Work function, mean nearest-neighbour distance and density of states near the Fermi level for a set of films that contain platinum

This table holds calculated values of the work function, mean nearest-neighbour distance and density of states near the Fermi level for 9 films that contain platinum, obtained with PBE in GPAW.

```
crystal         crystal structure                    film  work function (eV)  mean nearest-neighbour distance (Å)  DOS within 0.2 eV of the Fermi level (states/eV per atom)
PtW(110)                   P4/mmm                  11.6 Å               4.639                                 2.66                                                       0.90
TiPtSiGe(010)              Pmc2_1                  13.1 Å               4.764                                 2.51                                                       0.69
Cu2PdPt(010)                 C2/m                   6.8 Å               4.568                                 2.59                                                       0.66
NiPtSiGe(010)              P2_1/m                   7.2 Å               4.705                                 2.33                                                       0.55
LiPt(11-20)                     –  8 Å, Li at the surface               3.816                                 2.61                                                       0.53
Ca2ZnPt(010)                 Amm2                   6.3 Å               3.314                                 2.76                                                       0.46
In2Pt(111)           antifluorite                  18.7 Å               4.042                                 2.79                                                       0.45
Al2CuAgPt(001)                  –  9 Å, Pt at the surface               4.594                                 2.51                                                       0.41
Pt2Ge(10-10)                P-62m                  17.8 Å               4.996                                 2.51                                                       0.28
```

Where the work function is larger, the mean nearest-neighbour distance is mostly smaller. Compared with Cu2PdPt(010), PtW(110) has a larger work function, 4.639 eV against 4.568 eV, but a mean nearest-neighbour distance that is larger, 2.66 Å against 2.59 Å. The work function is largest for Pt2Ge(10-10), at 4.996 eV, and smallest for Ca2ZnPt(010), at 3.314 eV.